Here are calculated values for 8 crystals with the half-Heusler structure, covering lattice parameter a, maximum zone-centre phonon frequency without LO shift and formation energy, obtained with SevenNet-0 using SevenNet. The mean atomic mass is included for reference and follows from the formula, not from any calculation.

```
crystal  a (Å)  max. phonon at Γ, no LO shift (cm⁻¹)  mean atomic mass (u)  formation energy (eV/atom)
YHF       5.51                                 494.3                  36.3                      −1.946
KAgO      6.15                                 197.5                  54.3                      −0.393
ScHF      5.16                                 542.4                  21.7                      −1.856
InAgO     5.81                                 129.9                  79.6                      −0.126
ZrCoAs    5.87                                 202.6                  75.0                      −0.781
LiAgO     5.43                                 266.8                  43.6                      −0.664
KInPd     6.95                                 146.8                  86.8                      −0.089
NaAgO     5.70                                 235.2                  49.0                      −0.551
```

The formation energy is highest for KInPd, at −0.089 eV/atom, and lowest for YHF, at −1.946 eV/atom. There is a general tendency for the formation energy to be lower where the maximum zone-centre phonon frequency without LO shift is higher, with some exceptions. The trend breaks for ScHF relative to YHF, where a higher maximum zone-centre phonon frequency without LO shift (542.4 cm⁻¹ rather than 494.3 cm⁻¹) comes with a formation energy that is higher, namely −1.856 eV/atom rather than −1.946 eV/atom.